Calculated values of volume per atom, density and effective electron mass are reported here for 7 crystals that contain selenium. All calculations used PBEsol as implemented in Quantum ESPRESSO 7.5.

```
crystal              volume per atom (Å³)  density (g/cm³)  electron mass (mₑ)
Cd5TeSe2S2 (I-4m2)                  27.96              5.4               0.057
MgSc4ZnSe8 (F-43m)                  23.73              4.5               0.248
Zn2Cd2TeSeS2 (Amm2)                 24.80              5.2               0.086
ZnPb3Se2S2 (Cm)                     30.43              6.2               0.331
Al2GaInSe6 (P1)                     25.51              4.6               0.158
ZnCd3Te2Se2 (Pm)                    29.61              5.7               0.055
Cd2SeS (I2_12_12_1)                 26.45              5.3               0.074
```

Crystals with a higher density tend to have a larger volume per atom as well. Zn2Cd2TeSeS2 and Al2GaInSe6 do not follow this tendency. Zn2Cd2TeSeS2 has the higher density (5.2 g/cm³ against 4.6 g/cm³), but its volume per atom is smaller (24.80 Å³ against 25.51 Å³). For the density, the mean atomic mass in u is divided by the volume per atom in Å³, and the quotient is multiplied by 1.6605 to obtain g/cm³. The mean density is 5.5 g/cm³ among the 4 crystals that contain sulfur and 4.9 g/cm³ among the rest.

Limitation: calculations like these say nothing about whether every crystal listed can be made. Several exist only on paper.